Here we look at 17 crystals of three elements. The table shows their Debye temperature, volume per atom and shear modulus. We calculated these values with MACE-MPA-0, using MACE. Note the mean atomic mass in the table. It depends only on the formula and is not a calculation result.

```
crystal	structure	mean atomic mass (u)	elastic Debye temperature (K)	volume per atom (Å³)	shear modulus (GPa)
LiInGe	half-Heusler	64.80	248.68	21.5	21.7
AlGa2As3	I-4m2	65.20	315.02	23.6	34.0
TaMo5N6	P3m1	62.06	290.87	12.1	33.2
Zn6Se5S	C2/m	68.27	306.02	18.8	36.2
Mn2Ni3Pd3	P-4m2	75.65	380.08	13.5	68.8
Ni2AgSn	Pmm2	85.99	252.36	15.0	32.7
TaNbMo2	Cmm2	116.44	346.89	16.9	80.6
LaWO4	Cmmm	64.46	356.06	15.0	49.1
Si3CO8	C2	18.69	612.65	12.3	48.3
Al3P2N	Pm	26.15	554.02	16.6	47.1
CdIrO3	Cmcm	70.53	295.31	11.7	39.9
TaNbB2	R-3m	73.87	625.40	12.2	191.7
InCuSe2	Amm2	84.08	186.71	25.4	14.8
Nb5SiC6	P31m	47.06	470.03	12.8	65.5
Y2Mg3Bi4	P-43m	120.74	92.49	37.8	4.4
Ta5V5N12	P321	60.34	528.24	10.3	117.3
FePt2Mo	Pmmm	135.49	379.58	14.8	119.6
```

The Debye temperature and the shear modulus tend to move together. Where the Debye temperature is higher, the shear modulus is usually higher too. A few crystals may not follow this. The trend has exceptions, and Si3CO8 and FePt2Mo are one example. Si3CO8 has a higher Debye temperature than FePt2Mo (612.65 K versus 379.58 K). Still, the shear modulus of Si3CO8 is lower (48.3 GPa versus 119.6 GPa). The same kind of exception appears with Al3P2N and TaNbMo2. With 554.02 K, Al3P2N has the higher Debye temperature of the two, since TaNbMo2 has 346.89 K. Its shear modulus, however, is lower. It is 47.1 GPa for Al3P2N and 80.6 GPa for TaNbMo2. Which crystal has the highest Debye temperature? The answer is TaNbB2, with 625.40 K. The lowest Debye temperature is found for Y2Mg3Bi4, with 92.49 K. Let us compare averages. The 3 crystals that contain niobium have a mean Debye temperature of 480.77 K. The rest have a mean Debye temperature of 342.72 K.